Calculated volume per atom and density of 13 crystals that contain tungsten. Method EAM, program LAMMPS. Mean atomic mass comes from the formula alone.

```json
[
  {"crystal": "Au7W (Im-3m)", "volume per atom (Å³)": 17.29, "mean atomic mass (u)": 195.3, "density (g/cm³)": 18.8},
  {"crystal": "W6Mo (Fmmm)", "volume per atom (Å³)": 15.85, "mean atomic mass (u)": 171.3, "density (g/cm³)": 17.9},
  {"crystal": "W3Mo (P4_2/mmc)", "volume per atom (Å³)": 16.58, "mean atomic mass (u)": 161.9, "density (g/cm³)": 16.2},
  {"crystal": "W2Mo (Fmmm)", "volume per atom (Å³)": 15.84, "mean atomic mass (u)": 154.5, "density (g/cm³)": 16.2},
  {"crystal": "TaW3Mo2 (Cm)", "volume per atom (Å³)": 16.15, "mean atomic mass (u)": 154.1, "density (g/cm³)": 15.8},
  {"crystal": "TaW3Mo3 (Cm)", "volume per atom (Å³)": 16.08, "mean atomic mass (u)": 145.8, "density (g/cm³)": 15.1},
  {"crystal": "TiTaW2 (P4/mmm)", "volume per atom (Å³)": 16.69, "mean atomic mass (u)": 149.1, "density (g/cm³)": 14.8},
  {"crystal": "WMo (C2/m)", "volume per atom (Å³)": 15.81, "mean atomic mass (u)": 139.9, "density (g/cm³)": 14.7},
  {"crystal": "TaWMo2 (Cmm2)", "volume per atom (Å³)": 16.19, "mean atomic mass (u)": 139.2, "density (g/cm³)": 14.3},
  {"crystal": "TaAg2W (Imm2)", "volume per atom (Å³)": 17.32, "mean atomic mass (u)": 145.1, "density (g/cm³)": 13.9},
  {"crystal": "WMo3 (Cmmm)", "volume per atom (Å³)": 15.73, "mean atomic mass (u)": 117.9, "density (g/cm³)": 12.4},
  {"crystal": "WMo6 (Fmmm)", "volume per atom (Å³)": 15.69, "mean atomic mass (u)": 108.5, "density (g/cm³)": 11.5},
  {"crystal": "TiW (P2_1/m)", "volume per atom (Å³)": 16.93, "mean atomic mass (u)": 115.9, "density (g/cm³)": 11.4}
]
```

The highest density belongs to Au7W at 18.8 g/cm³, the lowest density to TiW at 11.4 g/cm³. Where density is higher, mean atomic mass is mostly higher as well. An exception is TaW3Mo3: its density is higher than that of TiTaW2 (15.1 g/cm³ against 14.8 g/cm³), yet its mean atomic mass is lower (145.8 u against 149.1 u). Density follows from mean atomic mass (u) over volume per atom (Å³), times 1.6605 for g/cm³.